Here we give the minimum optical phonon frequency, density and elastic constant C12 for 12 crystals that contain germanium. These are calculated values, obtained with MACE-MPA-0 in MACE.

| crystal | structure | min. optical phonon at Γ (cm⁻¹) | density (g/cm³) | C12 (GPa) |
|---|---|---|---|---|
| Ba3GeO4 | Pm-3m | -372.6 | 5.715 | 46.30 |
| MgHgGe2As4 | I-4 | 24.2 | 5.330 | 48.38 |
| SiGe7 | P-43m | 81.1 | 4.866 | 55.09 |
| HfSi4Ge2C3 | I-4m2 | 50.6 | 5.186 | 60.75 |
| HfGeO4 | F-43m | -57.0 | 3.412 | 85.94 |
| NiSiGe | half-Heusler | 198.1 | 5.951 | 97.21 |
| CdCoNiGe | P4mm | 83.5 | 9.128 | 100.21 |
| W2Si3Ge | I4_1md | 111.4 | 10.430 | 102.84 |
| Ti3Co3SiGe2 | P-62m | 80.9 | 6.753 | 119.31 |
| Pt2SiGe | P4/mmm | -56.6 | 12.939 | 142.92 |
| HfMoGe | I4mm | 115.4 | 11.001 | 149.56 |
| IrRuSiGe | P4mm | 31.0 | 12.016 | 173.36 |

The elastic constant C12 ranges from 46.30 GPa for Ba3GeO4 to 173.36 GPa for IrRuSiGe. In this set, a higher elastic constant C12 generally comes with a higher density, although the relation is not strict. The rule does not hold for every pair. Although HfGeO4 has the higher elastic constant C12 (85.94 GPa, compared with 46.30 GPa for Ba3GeO4), its density of 3.412 g/cm³ is lower than the 5.715 g/cm³ of Ba3GeO4. A negative value in this table stands for an imaginary phonon frequency. An imaginary frequency means that the structure is not stable in this form.